**Computed volume per atom and minimum direct gap for a set of crystals of three elements**

Listed here are 11 crystals of three elements together with their volume per atom and minimum direct gap, as calculated in VASP 6.6.1 at the optPBE-vdW level. Mean atomic masses are taken from the chemical formula rather than from the calculations.

```
crystal,volume per atom (Å³),minimum direct gap (eV),mean atomic mass (u)
NbAlO4 (P2_12_12),10.4,2.55,30.65
SiPbO3 (cubic perovskite),10.6,3.31,56.66
CdGeO3 (R-3),11.9,1.57,46.61
SnPb3O6 (R3),17.2,1.79,83.63
Sn3SeS5 (R3),24.9,1.24,66.16
MgCdSe2 (R3m),28.5,1.09,73.66
Sn3TeSe5 (R3),28.9,0.42,97.62
Sb2TeSe2 (R3m),30.4,0.42,105.81
AlAgTe2 (I-42d),31.8,1.02,97.51
GeBi2Te4 (R-3m),34.1,0.69,143.00
CsPbBr3 (Pnma),39.0,2.97,115.96
```

Where the mean atomic mass is higher, the volume per atom is usually larger too, although the relation is not strict. SiPbO3 does not follow this pattern: its mean atomic mass is higher than that of CdGeO3 (56.66 u against 46.61 u), yet its volume per atom is smaller (10.6 Å³ against 11.9 Å³).